Results for crystals of the CsCl type: maximum zone-centre phonon frequency without LO shift and lattice parameter a

Calculations with r2SCAN in VASP 6.6.1 yield the maximum zone-centre phonon frequency without LO shift and lattice parameter a of 16 crystals of the CsCl type, which the table collects.

| crystal | max. phonon at Γ, no LO shift (cm⁻¹) | a (Å) |
|---|---|---|
| AlCo | 349.94 | 2.822 |
| MnNi | 258.14 | 2.919 |
| TiCo | 244.10 | 2.988 |
| MnRu | 237.15 | 2.997 |
| RuGe | 163.08 | 3.014 |
| MgRh | 285.68 | 3.088 |
| TiRh | 191.62 | 3.094 |
| MnPd | 205.20 | 3.109 |
| TaMo | 227.38 | 3.219 |
| HfRu | 170.34 | 3.226 |
| ScCu | 191.04 | 3.243 |
| ZrCu | 154.92 | 3.255 |
| HfPt | 102.28 | 3.310 |
| LaBe | 298.03 | 3.613 |
| TlBr | 33.01 | 3.996 |
| SrIn | 111.09 | 4.062 |

A larger lattice parameter a is, for the most part, accompanied by a lower maximum zone-centre phonon frequency without LO shift. LaBe and RuGe depart from this pattern. The lattice parameter a is larger for LaBe (3.613 Å) than for RuGe (3.014 Å), yet the maximum zone-centre phonon frequency without LO shift of LaBe, at 298.03 cm⁻¹, is higher than the 163.08 cm⁻¹ found for RuGe. Of the crystals in the table, SrIn has the largest lattice parameter a, 4.062 Å, and AlCo the smallest lattice parameter a, 2.822 Å.